# Crystals of space group R-3m: elastic constant C44, transverse speed of sound, density and Young's modulus

The following table contains calculated values of the elastic constant C44, transverse speed of sound, density and Young's modulus for 12 crystals of space group R-3m. The calculations were carried out in LAMMPS with EAM.

| crystal | C44 (GPa) | transverse speed of sound (km/s) | density (g/cm³) | Young's modulus (GPa) |
|---|---|---|---|---|
| Ni5Cu3 | 68.8 | 3.0 | 8.96 | 203.58 |
| Co4AgPd3 | 54.0 | 2.4 | 10.22 | 163.26 |
| CoCu | 51.5 | 2.6 | 8.89 | 159.95 |
| NiAgPt2 | 40.6 | 1.8 | 16.37 | 148.01 |
| FePd4 | 45.5 | 2.2 | 11.28 | 146.32 |
| Co2Ni2Ag | 49.2 | 2.4 | 9.19 | 143.15 |
| Cu4Pt | 37.2 | 1.8 | 12.18 | 111.39 |
| Al2Co2Cu | 38.4 | 2.5 | 5.90 | 97.42 |
| FeNi2Au | 37.3 | 1.7 | 11.90 | 96.95 |
| CoCu2Ag | 28.7 | 1.9 | 9.13 | 93.32 |
| ZrTa | 21.8 | 1.5 | 10.97 | 69.60 |
| Ti2Al3 | 17.0 | 2.5 | 3.39 | 57.03 |

In this set, the density is highest for NiAgPt2 and lowest for Ti2Al3, with values of 16.37 g/cm³ and 3.39 g/cm³. As a rule, the crystals with the higher density are those with the lower transverse speed of sound.

This does not hold for Ni5Cu3 and Ti2Al3. The density of Ni5Cu3 is higher (8.96 g/cm³ against 3.39 g/cm³), but its transverse speed of sound is higher (3.0 km/s against 2.5 km/s). The tendency is also not followed by NiAgPt2 and ZrTa. For NiAgPt2, the density (16.37 g/cm³) is higher than for ZrTa (10.97 g/cm³), but the transverse speed of sound (1.8 km/s) is higher than for ZrTa (1.5 km/s). A similar density does not imply a similar transverse speed of sound: Ni5Cu3 and CoCu2Ag, at 8.96 g/cm³ and 9.13 g/cm³, have a transverse speed of sound of 3.0 km/s and 1.9 km/s respectively.